**Films that contain oxygen: surface energy and mean nearest-neighbour distance**

This table lists the surface energy and mean nearest-neighbour distance of 11 films that contain oxygen, which I calculated with PET-OMat-S+D3(BJ) in UPET.

\begin{tabular}{lrrrr}
\hline
crystal & crystal structure & film & surface energy (J/m²) & mean nearest-neighbour distance (Å) \\
\hline
TaVO5(010) & P2\_1/m & 3.7 Å & 0.645 & 1.789 \\
ZrGeO4(100) & C2/m & 11.2 Å & 0.731 & 1.870 \\
In2O3(10-11) & R-3c & 6.9 Å & 1.112 & 2.122 \\
TiO2(010) & Pbca & 9.3 Å & 1.233 & 1.849 \\
LaLuO3(11-20) & P3m1 & 7.5 Å & 1.283 & 2.176 \\
HfSiO4(010) & Cmmm & 6.5 Å & 1.294 & 1.828 \\
PbO2(100) & Pbcn & 10.1 Å & 1.317 & 2.146 \\
Sr2HfO4(010) & Pbam & 15.5 Å & 1.421 & 2.187 \\
SiO2(110) & I-4 & 6.2 Å & 1.701 & 1.589 \\
VCrO4(110) & Cmcm & 9.2 Å & 1.905 & 1.766 \\
SnO2(001) & rutile & 8.0 Å & 2.140 & 2.024 \\
\hline
\end{tabular}

Knowing the surface energy of a crystal in this table tells little about its mean nearest-neighbour distance.